**Computed values for crystals of space group R3c that contain oxygen: formation energy, net spin moment per atom and lattice parameter c**

The following data cover 10 crystals of space group R3c that contain oxygen. Their formation energy, net spin moment per atom and lattice parameter c were calculated with PBEsol, using the unnamed plane-wave code.

```
crystal  formation energy (eV/atom)  net moment per atom (μB)    c (Å)
MnBiO3                       -1.470                       0.8  13.6137
MnSnO3                       -1.529                       0.0  14.0754
CrSbO3                       -1.558                       0.0  13.5832
CrBiO3                       -1.611                       0.0  13.3092
VFeO3                        -1.857                       0.6  13.8002
VCrO3                        -2.182                       0.2  13.9378
TiGaO3                       -2.335                       0.2  13.6096
TiCrO3                       -2.477                       0.0  13.8779
TiVO3                        -2.687                       0.3  14.0276
GdGaO3                       -2.728                       1.4  13.1245
```

There is no evident connection here between lattice parameter c and net spin moment per atom. The values of lattice parameter c span the interval between GdGaO3, with 13.1245 Å, and MnSnO3, with 14.0754 Å.